We report the mean nearest-neighbour distance, maximum atomic spin moment and layer spacing of 6 sheets that contain vanadium, calculated at the r2SCAN+D3(BJ) level with VASP 6.6.1.

```
crystal   mean nearest-neighbour distance (Å)  max. spin moment of an atom (μB)  layer spacing (Å)
VClO                                    2.098                               1.9             7.9172
VTe2                                    2.713                               1.6             6.7717
VAgP2Se6                                2.286                               2.0             6.7105
VSnSe4                                  2.553                               1.4             6.0271
VSnSe2S2                                2.466                               1.3             5.9222
VF4                                     1.811                               1.0             4.6816
```

- The largest layer spacing in the table belongs to VClO (7.9172 Å), and the smallest to VF4 (4.6816 Å).
- A larger layer spacing is, for the most part, accompanied by a larger maximum atomic spin moment.
- One exception is VClO relative to VAgP2Se6. The layer spacing is 7.9172 Å for VClO and 6.7105 Å for VAgP2Se6, but the maximum atomic spin moment of VClO, 1.9 μB, is smaller than the 2.0 μB of VAgP2Se6.